Data for crystals that contain bromine: band gaps

For 11 crystals that contain bromine, the band gaps were calculated with revPBE, using FLEUR MaX-R8.1. The values are given in the table below. The geometries were taken from an earlier relaxation with PBE. The mean atomic mass in the table is not a result of the calculations but follows from the formula.

\begin{tabular}{lrr}
\hline
crystal & mean atomic mass (u) & band gap (eV) \\
\hline
Tl3I2Br (P-6m2) & 157.81 & 2.1 \\
CsPbBr3 (cubic perovskite) & 115.96 & 1.9 \\
In3I2Br (P-6m2) & 113.03 & 1.2 \\
Cs2InAuBr6 (Fm-3m) & 105.70 & 0.0 \\
Ag6BrClO2 (P4/mmm) & 79.46 & 0.0 \\
CuBr (wurtzite) & 71.72 & 0.6 \\
LiCrAsBr (P3m1) & 53.44 & 0.5 \\
Rb2Sn2H5Br (P4/mmm) & 49.33 & 0.0 \\
Na6BrClO2 (P4/mmm) & 28.53 & 2.1 \\
LiNiBrO6 (P312) & 26.84 & 1.1 \\
Li6BrClO2 (P4/mmm) & 18.90 & 4.7 \\
\hline
\end{tabular}

The band gap and the mean atomic mass do not appear to be related in any clear way here. The mean band gap is 2.3 eV among the 3 crystals that contain chlorine and 0.9 eV among those that do not.